**Calculated maximum atomic spin moment, distance to the site's neighbours and change in volume per atom of gallium-doped crystals**

All maximum atomic spin moment, distance to the site's neighbours and change in volume per atom values for the 6 gallium-doped crystals below were calculated in VASP 6.6.1 at the r2SCAN level.

| crystal | crystal structure | defect | max. spin moment of an atom (μB) | mean distance to neighbours (Å) | change in volume (%) |
|---|---|---|---|---|---|
| TiSnS4 | I-4 | Ga-doped, cell of 30 atoms | 0.111 | 2.28 | -1.472 |
| LaNbSi2O8 | I-4m2 | Ga-doped, cell of 48 atoms | 0.047 | 1.86 | 0.963 |
| Sr2MnO4 | I4/mmm | Ga-doped, cell of 28 atoms | 2.740 | 1.97 | 1.431 |
| SiC2N4 | Pn-3m | Ga-doped, cell of 56 atoms | 0.060 | 1.85 | 2.124 |
| Zr3Ge3N8 | C2 | Ga-doped, cell of 28 atoms | 0.197 | 2.02 | 0.802 |
| Cs2SiF6 | Fm-3m | Ga-doped, cell of 36 atoms | 0.126 | 1.90 | 1.046 |

The distance to the site's neighbours and the change in volume per atom tend to move in opposite directions: where the distance to the site's neighbours is larger, the change in volume per atom is mostly smaller. The tendency does not hold for every pair. Ga-doped Sr2MnO4 has the larger distance to the site's neighbours (1.97 Å against 1.86 Å for Ga-doped LaNbSi2O8), yet its change in volume per atom of 1.431 % is larger than that of Ga-doped LaNbSi2O8, at 0.963 %. Among the 3 crystals that contain silicon, the change in volume per atom averages 1.378 %, whereas the others give a mean of 0.254 %.